Survey of substitution energy, gap between filled and empty levels and maximum atomic spin moment across bismuth-doped crystals that contain selenium

The substitution energy, gap between filled and empty levels and maximum atomic spin moment tabulated here were calculated for 6 bismuth-doped crystals that contain selenium. The calculations used PBEsol and were run in the unnamed code.

```
crystal     crystal structure                                                             defect  substitution energy (eV)  gap between filled and empty levels (eV)  max. spin moment of an atom (μB)
MgSe                 wurtzite                                         Bi-doped, cell of 48 atoms                      3.55                                      0.36                             0.326
Mg2Cd3Se5               I-4m2                                         Bi-doped, cell of 50 atoms                      2.72                                      0.00                             0.249
SiSnSe2S2                  C2  Bi-doped, +3% biaxial strain in the (001) plane, cell of 30 atoms                      2.28                                      0.12                             0.148
MgZn4Se4S                 R3m                                         Bi-doped, cell of 30 atoms                      2.24                                      0.05                             0.208
ZnCr2Se2O2                 Cm                                         Bi-doped, cell of 28 atoms                      2.03                                      0.00                             2.483
Ga2TeSe2               I4_1md                                         Bi-doped, cell of 30 atoms                      1.19                                      0.35                             0.325
```

The largest maximum atomic spin moment in the table belongs to Bi-doped ZnCr2Se2O2 (2.483 μB). The smallest maximum atomic spin moment belongs to Bi-doped SiSnSe2S2 (0.148 μB). In this table the substitution energy and the maximum atomic spin moment vary without any obvious connection to one another.

Each defect is neutral, and the energies given correspond to exchange of atoms with the pure elements.